The work function, surface energy and density of states near the Fermi level of films with (100) faces that contain nitrogen

This table gathers work function, surface energy and density of states near the Fermi level for 13 films with (100) faces that contain nitrogen. All of them came from PBE calculations run in CP2K.

| crystal | crystal structure | film | work function (eV) | surface energy (J/m²) | DOS within 0.2 eV of the Fermi level (states/eV per atom) |
|---|---|---|---|---|---|
| Hf5C2N3(100) | R-3m | 11.2 Å | 4.905 | 3.424 | 0.31 |
| TaMoN(100) | P4/nmm | 6.2 Å | 3.874 | 3.143 | 0.70 |
| Ti2N(100) | rutile | 9.9 Å | 3.097 | 2.767 | 1.05 |
| Zr2Ti3N5(100) | C2/m | 4.5 Å | 3.733 | 2.658 | 0.47 |
| VWN2(100) | Imm2 | 8.5 Å | 4.486 | 2.568 | 0.43 |
| Hf4CN(100) | Cmmm | 11.4 Å | 3.671 | 2.541 | 0.64 |
| ZrHf3N4(100) | Imm2 | 4.8 Å | 3.732 | 2.530 | 0.64 |
| Zr2Hf3N5(100) | C2/m | 18.6 Å | 4.101 | 2.478 | 0.31 |
| HfNb3N4(100) | Imm2 | 6.0 Å | 3.782 | 2.450 | 0.58 |
| TaNbN(100) | P4/nmm | 6.3 Å | 3.599 | 2.361 | 0.78 |
| ZrHfN(100) | Pmn2_1 | 8.2 Å | 3.180 | 2.299 | 0.77 |
| TiMo3N2(100) | Imm2 | 6.4 Å | 3.882 | 2.080 | 0.79 |
| RuMoN2(100) | Pnnm | 7.4 Å | 4.822 | 1.056 | 0.54 |

The mean density of states near the Fermi level was 0.77 states/eV per atom for the 3 crystals that contain titanium and 0.57 states/eV per atom for the remainder. Broadly, the crystals with the higher densities of states near the Fermi level were those with the smaller work functions. The tendency did not hold for TiMo3N2(100) and Hf4CN(100). Although TiMo3N2(100) had the higher density of states near the Fermi level, 0.79 states/eV per atom against 0.64 states/eV per atom, its work function was larger (3.882 eV against 3.671 eV).